**Calculated Debye temperature, Young's modulus, lattice parameter c and Poisson's ratio of crystals of space group Fmm2 that contain antimony**

We calculated the Debye temperature, Young's modulus, lattice parameter c and Poisson's ratio of 9 crystals of space group Fmm2 that contain antimony. The calculations used PET-MAD-S 1.6 and were run in UPET.

\begin{tabular}{lrrrr}
\hline
crystal & elastic Debye temperature (K) & Young's modulus (GPa) & c (Å) & Poisson's ratio \\
\hline
Cu12Sn3Sb & 276.99 & 98.33 & 9.6397 & 0.35 \\
Ga2In2SbP3 & 303.50 & 88.29 & 11.7531 & 0.27 \\
Ga3InSb2P2 & 287.07 & 83.88 & 11.9033 & 0.26 \\
Al3InSb2P2 & 313.67 & 80.43 & 11.9344 & 0.28 \\
Ga3InSb2As2 & 262.49 & 78.31 & 12.0762 & 0.25 \\
GaIn3Sb2P2 & 247.73 & 69.99 & 12.3370 & 0.28 \\
AlIn3Sb2P2 & 252.56 & 68.64 & 12.3327 & 0.29 \\
Ga2In2Sb3P & 238.80 & 68.00 & 12.4087 & 0.27 \\
GaIn3Sb2As2 & 225.52 & 64.05 & 12.4984 & 0.29 \\
\hline
\end{tabular}

Of all crystals in the table, GaIn3Sb2As2 has the largest lattice parameter c and Cu12Sn3Sb the smallest. As a tendency, the lattice parameter c is smaller in crystals whose Young's modulus is higher. GaIn3Sb2P2 and AlIn3Sb2P2 go against this. GaIn3Sb2P2 has a higher Young's modulus (69.99 GPa against 68.64 GPa), yet its lattice parameter c is larger (12.3370 Å against 12.3327 Å). The 6 crystals that contain gallium have a mean lattice parameter c of 12.1628 Å. The others have a mean of 11.3023 Å.